For each of 10 point defects in crystals that contain calcium, the table lists the gap between filled and empty levels and maximum atomic spin moment. These are computed values, obtained with LDA as implemented in Quantum ESPRESSO.

| crystal | crystal structure | defect | gap between filled and empty levels (eV) | max. spin moment of an atom (μB) |
|---|---|---|---|---|
| Ba2CaWO6 | I4/m | Ba vacancy, cell of 29 atoms | 0.00 | 0.243 |
| CaClF | P4/nmm | 12.5% O, +0.75% biaxial strain in the (001) plane | 0.00 | 0.548 |
| CaO | rock salt | 12.5% Ge | 0.00 | 0.592 |
| Sr2CaF6 | P-3m1 | Cu interstitial, cell of 37 atoms | 0.15 | 0.285 |
| CsCaH3 | R-3m | Ca vacancy, −1% biaxial strain in the (111) plane, cell of 44 atoms | 0.00 | 0.178 |
| BaCaCl2F2 | P4mm | O-doped, cell of 24 atoms | 0.19 | 0.629 |
| CaF2 | fluorite | F vacancy, cell of 23 atoms | 0.38 | 0.032 |
| CaMg3O8 | R-3 | Mg vacancy, cell of 23 atoms | 0.00 | 0.243 |
| CaZrO3 | P3m1 | Zr vacancy, +2% biaxial strain in the (0001) plane, cell of 29 atoms | 0.49 | 0.467 |
| Sr3Ca2O5 | C2/m | Sr vacancy (site 1 of 2), cell of 29 atoms | 0.00 | 0.235 |

Of the crystals in the table, O-doped BaCaCl2F2 has the largest maximum atomic spin moment (0.629 μB) and the F vacancy in CaF2 the smallest (0.032 μB). In this table, the maximum atomic spin moment and the gap between filled and empty levels show no clear relation.